## Calculated shear modulus, volume per atom, transverse speed of sound and lattice parameter b of crystals of space group P2_1/c

We report the shear modulus, volume per atom, transverse speed of sound and lattice parameter b of 9 crystals of space group P2_1/c, calculated at the PET-OMAD-S level with UPET.

| crystal | shear modulus (GPa) | volume per atom (Å³) | transverse speed of sound (km/s) | b (Å) |
|---|---|---|---|---|
| FeAsS | 111.2 | 13.9 | 4.143 | 5.59 |
| ZrSnO4 | 91.8 | 11.4 | 3.710 | 5.13 |
| MgBeSe4 | 41.5 | 19.2 | 2.872 | 6.14 |
| HfSe2 | 39.0 | 22.1 | 2.154 | 6.66 |
| ZrS2 | 35.8 | 19.8 | 2.873 | 6.36 |
| Ca2ZrSnS6 | 30.3 | 21.6 | 2.858 | 7.00 |
| WSe3 | 25.0 | 22.1 | 1.779 | 6.18 |
| CdP4 | 22.7 | 20.1 | 2.413 | 5.10 |
| Ag2Te | 16.1 | 21.9 | 1.364 | 4.40 |

Crystals with a larger volume per atom tend to have a lower transverse speed of sound. For HfSe2 and Ag2Te, the trend is reversed: 22.1 Å³ against 21.9 Å³ in volume per atom, but 2.154 km/s against 1.364 km/s in transverse speed of sound, so the transverse speed of sound of HfSe2 is higher. Among the 3 crystals that contain sulfur, the mean transverse speed of sound is 3.291 km/s. For all others it is 2.382 km/s.